**Calculated values: maximum atomic spin moment and gap between filled and empty levels of gold-doped crystals**

All values below are calculated results, not measurements: maximum atomic spin moment and gap between filled and empty levels of 6 gold-doped crystals, obtained with HSE06@PBE using GPAW. Geometries come from an earlier relaxation with r2SCAN.

<table>
<tr><th>crystal</th><th>crystal structure</th><th>defect</th><th>max. spin moment of an atom (μB)</th><th>gap between filled and empty levels (eV)</th></tr>
<tr><td>BaZr2SnO6</td><td>Pmm2</td><td>Au-doped, cell of 40 atoms</td><td>0.24</td><td>1.0</td></tr>
<tr><td>MgSiO3</td><td>C2/c</td><td>Au-doped, cell of 40 atoms</td><td>0.54</td><td>2.1</td></tr>
<tr><td>Mg2ZnO3</td><td>P-6m2</td><td>Au-doped, cell of 48 atoms</td><td>0.43</td><td>1.7</td></tr>
<tr><td>CaMgF4</td><td>I4_1md</td><td>Au-doped, cell of 24 atoms</td><td>0.65</td><td>2.6</td></tr>
<tr><td>Mg3ZnO4</td><td>C2/m</td><td>Au-doped, cell of 32 atoms</td><td>0.49</td><td>2.0</td></tr>
<tr><td>ZnF2</td><td>rutile</td><td>Au-doped, cell of 24 atoms</td><td>0.64</td><td>2.4</td></tr>
</table>

Gap between filled and empty levels ranges from 1.0 eV for Au-doped BaZr2SnO6 to 2.6 eV for Au-doped CaMgF4. Ranked by maximum atomic spin moment or ranked by gap between filled and empty levels, the list comes out the same.